Point defects in crystals that contain selenium compared by maximum shift of a host atom and gap between filled and empty levels

Below are 9 point defects in crystals that contain selenium. Their maximum shift of a host atom and gap between filled and empty levels were calculated using PBEsol as implemented in GPAW 26.7.0.

| crystal | crystal structure | defect | max. shift of a host atom (Å) | gap between filled and empty levels (eV) |
|---|---|---|---|---|
| Ga2Tl2Te3Se | Fmm2 | Se vacancy, cell of 31 atoms | 0.33 | 0.16 |
| ZnTl2GeSe4 | I-42m | Ge vacancy, cell of 31 atoms | 0.57 | 0.00 |
| Al2Se3 | R3 | Al interstitial, cell of 41 atoms | 0.78 | 0.00 |
| GeSn2Se6 | – | Sn-on-Se antisite (next to 1 Ge and 2 Sn), sheet, cell of 27 atoms | 0.58 | 0.11 |
| ZnHgTeSe | P2 | Te vacancy (next to 1 Hg and 3 Zn), cell of 23 atoms | 1.48 | 0.29 |
| Na2Si2Se5 | Cmcm | Si vacancy (site 2 of 2), cell of 35 atoms | 1.46 | 0.47 |
| GaCuSe2 | I-42d | H interstitial, cell of 33 atoms | 0.58 | 0.00 |
| PtSnSeS3 | Ima2 | S-on-Pt antisite, cell of 24 atoms | 0.10 | 0.44 |
| GeSe | – | Se vacancy, sheet, cell of 35 atoms | 0.60 | 0.46 |

At the top end, the Te vacancy in ZnHgTeSe reaches a maximum shift of a host atom of 1.48 Å, and at the bottom end the S-on-Pt antisite in PtSnSeS3 has 0.10 Å. The values give no clear sign that maximum shift of a host atom and gap between filled and empty levels are connected in this set.